# Calculated mean nearest-neighbour distance and density of crystals that contain molybdenum

For 8 crystals that contain molybdenum, the mean nearest-neighbour distance and density listed here were calculated with r2SCAN, using VASP.

```
crystal      structure  mean nearest-neighbour distance (Å)  density (g/cm³)
CsLiMoS4         F-43m                                 2.50             2.15
Ta2WMoSi8         Cmm2                                 2.63             8.59
Hf3W2MoN6        P-62m                                 2.18            13.88
WMo5              C2/m                                 2.73            11.67
Nb2MoN3          P-6m2                                 2.21             8.44
NiPt4WMoSi5         Pm                                 2.43            11.88
Co3Mo            P-6m2                                 2.48             9.36
Y5Mo2O12          C2/m                                 2.11             5.49
```

Across the table, the density is highest for Hf3W2MoN6 (13.88 g/cm³) and lowest for CsLiMoS4 (2.15 g/cm³). Judging from this table, the density says little about the mean nearest-neighbour distance. Splitting the table, the 4 crystals that contain tungsten average 11.51 g/cm³ in density, and the rest 6.36 g/cm³.